### Defect formation energy, maximum shift of a host atom and maximum gap near the Fermi level, point defects in crystals that contain scandium

Calculated with PBEsol in Quantum ESPRESSO: defect formation energy, maximum shift of a host atom and maximum gap near the Fermi level for 10 point defects in crystals that contain scandium.

| crystal | crystal structure | defect | defect formation energy (eV) | max. shift of a host atom (Å) | max. gap near the Fermi level (eV) |
|---|---|---|---|---|---|
| Sc2O3 | R-3c | Sc interstitial, cell of 41 atoms | 11.12 | 0.43 | 3.45 |
| ScIn3N4 | P4/mmm | In-on-Sc antisite, −3% biaxial strain in the (001) plane, cell of 32 atoms | 3.99 | 0.05 | 0.29 |
| YSc2InN4 | P2/m | In-on-Y antisite, cell of 32 atoms | 3.97 | 0.05 | 0.87 |
| ScTaO4 | Pc | Ta-on-Sc antisite, cell of 24 atoms | 3.80 | 0.13 | 2.83 |
| YSc4N5 | I4/m | N vacancy (next to 4 Sc and 2 Y), cell of 39 atoms | 3.22 | 0.13 | 0.21 |
| Y2Sc3AlN6 | Cm | N vacancy (next to 1 Sc and 4 Y), cell of 35 atoms | 3.13 | 0.15 | 0.39 |
| ScGa2InO6 | P-3m1 | Sc interstitial, cell of 31 atoms | 2.96 | 0.41 | 1.71 |
| YScAl2In2N6 | P3m1 | N vacancy (site 2 of 6), cell of 35 atoms | 2.66 | 0.19 | 0.92 |
| ScIn2Cu3O6 | C2/m | Cu vacancy (site 1 of 2), cell of 35 atoms | 1.14 | 0.13 | 1.08 |
| ScAlIn2O6 | R3 | Al-on-In antisite (site 2 of 2), cell of 40 atoms | −3.05 | 0.23 | 2.87 |

- Maximum shift of a host atom averages 0.27 Å over the 5 crystals that contain oxygen and 0.11 Å over the remaining ones.
- Maximum gap near the Fermi level tends to be larger where maximum shift of a host atom is larger.
- The N vacancy in YScAl2In2N6 and the Ta-on-Sc antisite in ScTaO4 go against this: the N vacancy in YScAl2In2N6 has the larger maximum shift of a host atom (0.19 Å against 0.13 Å) but the smaller maximum gap near the Fermi level (0.92 eV against 2.83 eV).

Neutral defects only. Energies assume exchange of atoms with the pure elements.